Volume per atom and minimum optical phonon frequency of crystals of space group P2_1/m: calculated values

I ran PET-MAD-S 1.6 calculations in UPET for 8 crystals of space group P2_1/m, and the table gives their volume per atom and minimum optical phonon frequency.

\begin{tabular}{lrr}
\hline
crystal & volume per atom (Å³) & min. optical phonon at Γ (cm⁻¹) \\
\hline
Si2GeP4 & 22.2 & -107 \\
CuAg2Sn & 17.3 & 62 \\
In2CuSn & 22.2 & 36 \\
TiPdSi2 & 14.9 & 75 \\
TiNi & 13.6 & 149 \\
NbWSi4 & 13.9 & 145 \\
HfTiGe2 & 17.2 & 82 \\
GeSn2N4 & 15.3 & 63 \\
\hline
\end{tabular}

Crystals with a higher minimum optical phonon frequency mostly have a smaller volume per atom. An exception to this is HfTiGe2. Its minimum optical phonon frequency (82 cm⁻¹) is higher than that of TiPdSi2 (75 cm⁻¹), yet its volume per atom (17.2 Å³) is larger than the 14.9 Å³ of TiPdSi2. The minimum optical phonon frequency is highest for TiNi (149 cm⁻¹) and lowest for Si2GeP4 (−107 cm⁻¹). The phonon frequencies follow the usual convention: an imaginary frequency is written as a negative value, and any such value shows that this form of the structure is not stable.